The data set covers 6 crystals of space group P-3m1. Their formation energy and lattice parameter a are computed values, from PBE+D3 calculations run in VASP. Mean atomic mass depends only on the formula, so it is listed as given rather than computed.

<table>
<tr><th>crystal</th><th>formation energy (eV/atom)</th><th>a (Å)</th><th>mean atomic mass (u)</th></tr>
<tr><td>Mg3P2</td><td>-0.709</td><td>4.1145</td><td>26.97</td></tr>
<tr><td>AlInCu2O4</td><td>-1.539</td><td>3.0775</td><td>41.61</td></tr>
<tr><td>Mg3As2</td><td>-0.653</td><td>4.2415</td><td>44.55</td></tr>
<tr><td>GaInCu2O4</td><td>-1.218</td><td>3.1569</td><td>46.95</td></tr>
<tr><td>Mg3Sb2</td><td>-0.393</td><td>4.5464</td><td>63.29</td></tr>
<tr><td>Mg3Bi2</td><td>-0.246</td><td>4.6528</td><td>98.17</td></tr>
</table>

Without exception, the order of the crystals by lattice parameter a matches their order by formation energy. The values of formation energy span from -1.539 eV/atom (AlInCu2O4) up to -0.246 eV/atom (Mg3Bi2). The series Mg3P2 -0.709 eV/atom, Mg3As2 -0.653 eV/atom, Mg3Sb2 -0.393 eV/atom, Mg3Bi2 -0.246 eV/atom replaces one element by the next member of its group each time, and the formation energy increases throughout.